### Values of work function and density of states near the Fermi level for films that contain titanium

In the following table, 19 films that contain titanium are compared by their work function and density of states near the Fermi level, as calculated with LDA in SIESTA. For the relaxation of the structures, which was done first, PBE was used.

\begin{tabular}{lrrrr}
\hline
crystal & crystal structure & film & work function (eV) & DOS within 0.2 eV of the Fermi level (states/eV per atom) \\
\hline
TiTaNbC3(110) & I4mm & 8.9 Å & 3.9 & 0.26 \\
HfTiCN(110) & P4/mmm & 4.5 Å & 3.0 & 0.32 \\
Ti4CN3(110) & P4/mmm & 8.5 Å & 3.4 & 0.38 \\
TiNb2CN2(10-10) & P-3m1 & 10.7 Å & 4.0 & 0.42 \\
TiVO4(100) & I-4m2 & 7.5 Å & 5.0 & 0.46 \\
TiPtSi2(010) & Pmc2\_1 & 18.7 Å & 4.8 & 0.57 \\
TiVSi4(010) & P2\_1/m & 5.3 Å & 4.6 & 0.59 \\
Ti2O3(0001) & R-3c & 4.7 Å & 3.6 & 0.64 \\
ZrTiSi4(010) & Amm2 & 7.2 Å & 4.3 & 0.69 \\
TiNbB2(010) & Amm2 & 8.2 Å & 3.7 & 0.74 \\
TiGe2(001) & Fddd & 11.0 Å & 4.2 & 0.77 \\
TiPdSi2(010) & P2\_1/m & 3.5 Å & 4.6 & 0.78 \\
TiMo4(110) & I4/m & 15.0 Å & 3.7 & 0.78 \\
TiWC(11-20) & P3m1 & 6.0 Å & 3.5 & 0.89 \\
TiRuO4(100) & P-42\_1m & 4.7 Å & 6.4 & 1.00 \\
TiSe(001) & Pnma & 9.4 Å & 4.1 & 1.18 \\
HfTi3(110) & P4/mmm & 4.2 Å & 3.6 & 1.42 \\
Ti2Pd(110) & I4/mmm & 6.6 Å & 3.9 & 1.77 \\
TiTa3(010) & Cmmm & 4.7 Å & 4.3 & 1.79 \\
\hline
\end{tabular}

The largest work function belongs to TiRuO4(100) (6.4 eV), the smallest to HfTiCN(110) (3.0 eV). A trend linking the density of states near the Fermi level to the work function cannot be discerned among these values. A mean work function of 5.0 eV is found for the 3 crystals that contain oxygen, against 4.0 eV for all others in the table.